# A computational survey of maximum gap near the Fermi level and defect formation energy in point defects in crystals that contain vanadium

The following table summarizes calculated maximum gap near the Fermi level and defect formation energy for 11 point defects in crystals that contain vanadium. The calculations employed PBE as implemented in Quantum ESPRESSO.

\begin{tabular}{lrrrr}
\hline
crystal & crystal structure & defect & max. gap near the Fermi level (eV) & defect formation energy (eV) \\
\hline
V2O5 & Pnma & V vacancy (5-fold site), cell of 27 atoms & 1.0 & 3.874 \\
Ti3VO8 & Pm & Ti vacancy (site 1 of 3), cell of 23 atoms & 1.1 & 11.606 \\
VBi2AsO8 & I-4 & V-on-Bi antisite (site 2 of 2), cell of 24 atoms & 1.1 & -0.322 \\
VInSi2O8 & I-4m2 & V-on-Si antisite (site 1 of 2), cell of 36 atoms & 0.9 & 0.089 \\
LuVO4 & I4\_1/a & O vacancy, cell of 23 atoms & 1.8 & 4.944 \\
VF2 & P4\_2/mnm & H interstitial, cell of 25 atoms & 0.5 & 1.088 \\
Hf2TiVO8 & P2/m & O vacancy (next to 1 Hf and 2 V), cell of 23 atoms & 1.6 & 4.039 \\
CaV2O6 & C2/m & Ca interstitial, cell of 28 atoms & 2.6 & -3.256 \\
Li4VSbO6 & C2 & O interstitial, cell of 37 atoms & 2.1 & 1.829 \\
MgV2O6 & C2/m & O vacancy (3-fold site), cell of 26 atoms & 2.2 & 4.320 \\
Li5VP2O9 & I4/mcm & Li-on-P antisite, cell of 34 atoms & 0.8 & 4.803 \\
\hline
\end{tabular}

The maximum gap near the Fermi level ranges from 0.5 eV for the H interstitial in VF2 to 2.6 eV for the Ca interstitial in CaV2O6. For the crystals listed, the defect formation energy shows no evident dependence on the maximum gap near the Fermi level.

Only neutral defects are treated, and the energies are referenced to the pure elements as the source and sink of exchanged atoms.